The table below lists the ionisation energy and band gap of 17 films that contain sulfur, calculated with PW91 in SIESTA 5.4.2. Before these calculations, all structures had been relaxed with PBEsol.

```json
[
  {"crystal": "Pb5TeSeS3(11-20)", "crystal structure": "R3m", "film": "4.3 Å", "ionisation energy (eV)": 4.68, "band gap (eV)": 1.627},
  {"crystal": "K3SbS4(001)", "crystal structure": "I-43m", "film": "7.7 Å", "ionisation energy (eV)": 5.57, "band gap (eV)": 2.304},
  {"crystal": "Li3PS4(100)", "crystal structure": "I-42m", "film": "11.1 Å", "ionisation energy (eV)": 5.48, "band gap (eV)": 2.327},
  {"crystal": "Cd5SeS4(11-20)", "crystal structure": "R3m", "film": "8.3 Å", "ionisation energy (eV)": 5.86, "band gap (eV)": 1.833},
  {"crystal": "Pb5Se4S(110)", "crystal structure": "I4/mmm", "film": "12.1 Å", "ionisation energy (eV)": 4.39, "band gap (eV)": 1.008},
  {"crystal": "AlGaS3(010)", "crystal structure": "C2/m", "film": "7.2 Å", "ionisation energy (eV)": 5.21, "band gap (eV)": 1.089},
  {"crystal": "Mg4CdS5(100)", "crystal structure": "I-4m2", "film": "8.1 Å", "ionisation energy (eV)": 6.06, "band gap (eV)": 2.868},
  {"crystal": "HfSO(001)", "crystal structure": "P2_13", "film": "8.5 Å", "ionisation energy (eV)": 5.08, "band gap (eV)": 2.134},
  {"crystal": "Li2LuBiS4(010)", "crystal structure": "C2/m", "film": "9.6 Å", "ionisation energy (eV)": 4.81, "band gap (eV)": 1.139},
  {"crystal": "Cu2GeS3(010)", "crystal structure": "Cc", "film": "16.7 Å", "ionisation energy (eV)": 5.13, "band gap (eV)": 0.540},
  {"crystal": "Mg3HgTe3S(11-20)", "crystal structure": "P3m1", "film": "8.9 Å", "ionisation energy (eV)": 5.42, "band gap (eV)": 2.023},
  {"crystal": "Pb5Te2Se2S(11-20)", "crystal structure": "R3m", "film": "8.8 Å", "ionisation energy (eV)": 4.67, "band gap (eV)": 1.066},
  {"crystal": "MgZnCd2S4(11-20)", "crystal structure": "P3m1", "film": "10.0 Å", "ionisation energy (eV)": 6.07, "band gap (eV)": 2.337},
  {"crystal": "Pb2P2S7(001)", "crystal structure": "C2", "film": "21.8 Å", "ionisation energy (eV)": 5.70, "band gap (eV)": 1.976},
  {"crystal": "Pb3C3S2O7(010)", "crystal structure": "–", "film": "8 Å, S at the surface", "ionisation energy (eV)": 5.39, "band gap (eV)": 2.176},
  {"crystal": "Mg2Zn3Se2S3(11-20)", "crystal structure": "R3m", "film": "5.9 Å", "ionisation energy (eV)": 5.96, "band gap (eV)": 2.980},
  {"crystal": "Sn2SeS3(110)", "crystal structure": "Imm2", "film": "5.2 Å", "ionisation energy (eV)": 5.50, "band gap (eV)": 1.052}
]
```

On the whole, the ionisation energy tends to rise with the band gap. For HfSO(001) and Sn2SeS3(110) the pattern is reversed: HfSO(001) has the larger band gap (2.134 eV vs 1.052 eV) but the lower ionisation energy (5.08 eV vs 5.50 eV). A second departure from the trend is found for Li3PS4(100) and Cd5SeS4(11-20). Although the band gap of Li3PS4(100) is larger (2.327 eV compared with 1.833 eV), its ionisation energy is lower, at 5.48 eV against 5.86 eV for Cd5SeS4(11-20).